Distance to the site's neighbours and change in volume per atom for a set of point defects in crystals that contain aluminium

Each of the 11 point defects in crystals that contain aluminium in the table was calculated with GFN1-xTB using tblite, and the columns give their distance to the site's neighbours and change in volume per atom.

| crystal | crystal structure | defect | mean distance to neighbours (Å) | change in volume (%) |
|---|---|---|---|---|
| AlGaAsP | Fmm2 | 25% Ni | 2.2827 | -2.92 |
| AlGa3As3P | Amm2 | 16.7% Cd | 2.6205 | 2.56 |
| Al2GaInP4 | Pm | Sn-doped, cell of 32 atoms | 2.5871 | -0.79 |
| AlInAsP | P3m1 | Ge-doped, cell of 36 atoms | 2.5160 | -0.42 |
| GaAlP2 | P-4m2 | Mg-doped, cell of 24 atoms | 2.4896 | 0.10 |
| Al4SbAs2P | P-42m | N-doped, cell of 64 atoms | 2.0238 | -1.51 |
| Al2In5AsP6 | Imm2 | Hg-doped, cell of 28 atoms | 2.6416 | 1.16 |
| AlGa2In2P5 | R3m | 20% Si | 2.6102 | 1.22 |
| Al2Ga3As2P3 | Cm | 11.1% Hg | 2.6607 | 1.09 |
| Al2GaBAs4 | Pm | Ge-doped, cell of 32 atoms | 2.6079 | 3.37 |
| Al5AsP4 | I-4 | Te-doped, cell of 40 atoms | 2.6546 | 3.00 |

Crystals with a larger distance to the site's neighbours tend to have a larger change in volume per atom as well, although the trend is not without exceptions. Al2Ga3As2P3 with 11.1% Hg and Ge-doped Al2GaBAs4 show that the rule can fail. The distance to the site's neighbours is larger for Al2Ga3As2P3 with 11.1% Hg (2.6607 Å) than for Ge-doped Al2GaBAs4 (2.6079 Å), whereas the change in volume per atom is smaller for Al2Ga3As2P3 with 11.1% Hg (1.09 %) than for Ge-doped Al2GaBAs4 (3.37 %). With 2.5871 Å and 2.6079 Å, Sn-doped Al2GaInP4 and Ge-doped Al2GaBAs4 are close in distance to the site's neighbours, yet their change in volume per atom is -0.79 % and 3.37 % respectively.